Using UPET 0.3.1, I obtained the density, lattice parameter a and formation energy of 6 crystals of space group I-4m2 that contain sulfur at the PET-OMat-S+D3(BJ) level. These calculated values are listed in the table.

```
crystal    density (g/cm³)  a (Å)  formation energy (eV/atom)
MnHg2S3              6.324   4.11                       -0.35
ZnHg2S3              6.605   4.02                       -0.40
ZnCd6S7              4.707   4.09                       -0.70
Zn5TeS4              4.596   3.91                       -0.74
MgCd4TeS4            4.616   4.23                       -0.76
LaAlS3               3.418   3.96                       -1.58
```

I find the highest formation energy for MnHg2S3 (-0.35 eV/atom) and the lowest formation energy for LaAlS3 (-1.58 eV/atom). Crystals with a higher density tend to have a higher formation energy as well, although the trend is not strict. This does not hold for ZnHg2S3 and MnHg2S3. Although ZnHg2S3 has the higher density (6.605 g/cm³ against 6.324 g/cm³), its formation energy (-0.40 eV/atom) is lower than that of MnHg2S3 (-0.35 eV/atom).